## Computed lattice parameter c, volume per atom and band gap for a set of crystals of space group Pnc2

For 11 crystals of space group Pnc2, we report the lattice parameter c, volume per atom and band gap as obtained from calculations with PBEsol, run in the unnamed plane-wave code.

```
crystal  c (Å)  volume per atom (Å³)  band gap (eV)
NbMnC     5.92                11.602           0.00
TiVO4     5.43                 9.829           0.00
TiTaO4    5.62                10.991           0.00
TaVO4     5.58                10.729           0.00
SnSiO4    5.40                 9.781           2.44
Y4S3O3    6.26                20.304           2.48
NbAlO4    5.44                10.066           3.13
ZrTiO4    5.59                11.215           3.16
ScTaO4    5.66                11.543           3.61
TaAlO4    5.46                10.097           3.63
ZrHfO4    5.70                12.216           4.44
```

The lattice parameter c is largest for Y4S3O3, with 6.26 Å, and smallest for SnSiO4, with 5.40 Å. Across the table, crystals with a larger volume per atom tend to have a larger lattice parameter c as well, although the trend is not strict. Set against TiTaO4, ZrTiO4 breaks the pattern: with 11.215 Å³ its volume per atom is larger than the 10.991 Å³ of TiTaO4, but with 5.59 Å its lattice parameter c is smaller than the 5.62 Å of TiTaO4.